Table of ionisation energy, minimum direct gap and electron affinity for films that contain tellurium

For 8 films that contain tellurium, the ionisation energy, minimum direct gap and electron affinity were calculated with WC using PySCF, and the results are given below. The crystal structures were relaxed beforehand with PBE.

```
crystal         crystal structure                     film  ionisation energy (eV)  minimum direct gap (eV)  electron affinity (eV)
Cd2TeSe(11-20)               P3m1                    9.1 Å                   5.382                     1.45                     3.9
Hg2TeSe(11-20)               P3m1                    9.1 Å                   5.247                     0.85                     4.4
Zn3TeSe2(110)                   –  12 Å, Te at the surface                   5.064                     1.29                     3.8
Ge2TeS(010)                    Cm                    6.0 Å                   4.975                     1.03                     4.1
Ge4SnTe4S(010)                 Cm                    6.3 Å                   4.918                     0.65                     4.3
PbTe(110)               rock salt                    4.6 Å                   4.826                     1.22                     3.7
Pb3TeSe2(010)                C2/m                   20.2 Å                   4.659                     0.39                     4.3
GeSnTeS(010)                   Cm                    6.3 Å                   4.639                     0.93                     4.1
```

Crystals with a larger electron affinity mostly have a smaller minimum direct gap. Compare Cd2TeSe(11-20) and PbTe(110): the electron affinity is 3.9 eV for Cd2TeSe(11-20) and 3.7 eV for PbTe(110), while the minimum direct gap is 1.45 eV and 1.22 eV. So the crystal with the larger electron affinity here has the larger minimum direct gap.